### Crystals of three elements: density and volume per atom

For 16 crystals of three elements, the density and volume per atom were calculated with PET-OMat-S in UPET 0.3.1 and collected in the table below. The mean atomic mass came from the formula alone and needed no calculation.

| crystal | structure | density (g/cm³) | mean atomic mass (u) | volume per atom (Å³) |
|---|---|---|---|---|
| GeSnSe4 | I-4 | 4.360 | 84.5 | 32.2 |
| ZrPbS3 | Pnma | 5.226 | 78.9 | 25.1 |
| Ga6SbAs5 | Cm | 5.097 | 76.2 | 24.8 |
| AuHg2Bi | F-43m | 13.645 | 201.8 | 24.6 |
| Ga5As3P2 | R3m | 4.668 | 63.5 | 22.6 |
| Al6AuSn | P4/mmm | 5.472 | 59.7 | 18.1 |
| Ti6Al7Co3 | Pmm2 | 4.598 | 40.8 | 14.7 |
| CoCu4Ag3 | Pmm2 | 9.431 | 79.6 | 14.0 |
| Zn5NiCu4 | P4/mmm | 8.322 | 64.0 | 12.8 |
| ScVO4 | I4_1/amd | 3.631 | 26.6 | 12.2 |
| MgSO4 | Cmcm | 2.890 | 20.1 | 11.5 |
| Mg3ZnO4 | Pmm2 | 3.651 | 25.3 | 11.5 |
| In3BN4 | R-3m | 7.640 | 51.4 | 11.2 |
| Al2SiO5 | Cmcm | 3.543 | 20.3 | 9.5 |
| CoPdB2 | Pmn2_1 | 8.462 | 46.7 | 9.2 |
| GaAlN2 | P4/mmm | 5.692 | 31.2 | 9.1 |

Crystals with a larger volume per atom tended to have a higher mean atomic mass as well. Not every crystal followed this tendency. MgSO4, with a volume per atom of 11.5 Å³, had a larger volume per atom than GaAlN2 (9.1 Å³), yet its mean atomic mass of 20.1 u was lower than the 31.2 u of GaAlN2.

Mg3ZnO4 and CoPdB2 likewise did not follow the tendency: with 11.5 Å³ against 9.2 Å³, Mg3ZnO4 had the larger volume per atom, while its mean atomic mass was lower, at 25.3 u against 46.7 u for CoPdB2. Taken separately, the 4 crystals that contain oxygen averaged 11.2 Å³ in volume per atom, while the others averaged 18.2 Å³.